Using MACE 0.3.16 and MACE-MPA-0, we obtained the change in volume per atom and distance to the site's neighbours of 12 lead-doped crystals, listed in the table that follows.

```
crystal        crystal structure                      defect  change in volume (%)  mean distance to neighbours (Å)
AlGa2In3As3P3                 Cm  Pb-doped, cell of 48 atoms                   1.7                             2.80
ZnGeAs2                    I-42d  Pb-doped, cell of 40 atoms                   1.7                             2.70
LiAlO2                      P3m1  Pb-doped, cell of 36 atoms                   5.1                             2.43
Li7NbO6                       R3  Pb-doped, cell of 28 atoms                   9.6                             2.32
PtAs2                       Pa-3  Pb-doped, cell of 24 atoms                   2.9                             2.68
LaIn5Rh                   P4/mmm  Pb-doped, cell of 28 atoms                   0.7                             3.39
AlP                     wurtzite  Pb-doped, cell of 36 atoms                   1.9                             2.64
LaGaO3                      R-3c  Pb-doped, cell of 40 atoms                   4.0                             2.23
GaInCu2O4                  P-3m1  Pb-doped, cell of 32 atoms                   1.8                             2.30
Co                           fcc  Pb-doped, cell of 27 atoms                   4.9                             2.63
SrAl2InAs                   P3m1  Pb-doped, cell of 30 atoms                   1.6                             2.89
LiHg                   CsCl type  Pb-doped, cell of 32 atoms                   1.4                             2.95
```

Broadly, where the distance to the site's neighbours is larger, the change in volume per atom is smaller. One departure concerns Pb-doped Co and Pb-doped GaInCu2O4. With 2.63 Å, Pb-doped Co has a larger distance to the site's neighbours than Pb-doped GaInCu2O4 with 2.30 Å, but its change in volume per atom is larger: 4.9 % compared with 1.8 %. Pb-doped LiAlO2 and Pb-doped LaGaO3 form a further exception. At 2.43 Å, Pb-doped LiAlO2 has a larger distance to the site's neighbours than Pb-doped LaGaO3, which reaches 2.23 Å. Its change in volume per atom, however, is larger than that of Pb-doped LaGaO3, with 5.1 % against 4.0 %. At the top end of the distance to the site's neighbours values sits Pb-doped LaIn5Rh with 3.39 Å. At the bottom end is Pb-doped LaGaO3 with 2.23 Å.